# Table of electron affinity and band gap for films with (11-20) faces that contain phosphorus

Ran 9 films with (11-20) faces that contain phosphorus in SIESTA 5.4.2 with WC. The table lists the resulting electron affinity and band gap. Geometry came from an earlier relaxation with PBEsol, not with the method used here.

| crystal | crystal structure | film | electron affinity (eV) | band gap (eV) |
|---|---|---|---|---|
| CdSnP2(11-20) | P3m1 | 6.2 Å | 5.099 | 0.151 |
| InBSbP(11-20) | P3m1 | 5.8 Å | 4.565 | 0.249 |
| Al2SbP(11-20) | P3m1 | 6.1 Å | 4.497 | 0.467 |
| AlGaPN(11-20) | P3m1 | 5.2 Å | 4.253 | 1.051 |
| Al4GaAs2P3(11-20) | R3m | 7.9 Å | 4.267 | 1.126 |
| Li3AgPCl(11-20) | R3m | 3.5 Å | 1.758 | 1.272 |
| Ga5As4P(11-20) | R3m | 4.0 Å | 3.553 | 1.653 |
| AlGa4AsP4(11-20) | R3m | 3.9 Å | 3.682 | 1.837 |
| AlGa2P2N(11-20) | P3m1 | 3.6 Å | 3.530 | 2.163 |

Largest value of electron affinity is for CdSnP2(11-20) (5.099 eV). Smallest is for Li3AgPCl(11-20) (1.758 eV). Crystals with a larger electron affinity mostly have a smaller band gap. Not without exceptions. Compare AlGa4AsP4(11-20) and Li3AgPCl(11-20). AlGa4AsP4(11-20) has the larger electron affinity, 3.682 eV against 1.758 eV. But its band gap is larger, 1.837 eV against 1.272 eV.